**Point defects in crystals that contain antimony: distance to the site's neighbours and change in volume per atom**

For 11 point defects in crystals that contain antimony, the table gives the distance to the site's neighbours and change in volume per atom as calculated with SevenNet-0 in SevenNet.

| crystal | crystal structure | defect | mean distance to neighbours (Å) | change in volume (%) |
|---|---|---|---|---|
| YbBiSb | Amm2 | Si-doped, cell of 36 atoms | 3.5065 | -0.64 |
| Ga3SbAs2 | P3m1 | 16.7% Pb | 2.9617 | 8.63 |
| La2Zn2SbAsO2 | P4mm | 12.5% Ga | 2.8413 | 0.27 |
| In5BiSb4 | Imm2 | 12.5% Se | 2.8314 | -0.65 |
| In4SbAs3 | Amm2 | 16.7% Sn | 2.7805 | 2.26 |
| Cs3Sb2Br9 | P-3m1 | 25% Mg | 2.7621 | -3.09 |
| Li6BiSb | R-3m | Ge-doped, −0.5% biaxial strain in the (0001) plane, cell of 32 atoms | 2.7167 | -1.66 |
| Al5SbAs4 | I-4 | Te-doped, cell of 40 atoms | 2.7084 | -0.07 |
| AlBSb2 | P-4m2 | Si-doped, cell of 32 atoms | 2.6297 | 2.41 |
| Zn2BiSbO6 | R-3 | Se-doped, cell of 30 atoms | 2.5667 | 4.82 |
| NiSbO3 | R3 | N-doped, cell of 40 atoms | 2.0821 | -0.04 |

In this table, the distance to the site's neighbours and the change in volume per atom show no clear relation. The distance to the site's neighbours is largest for Si-doped YbBiSb and smallest for N-doped NiSbO3: 3.5065 Å against 2.0821 Å.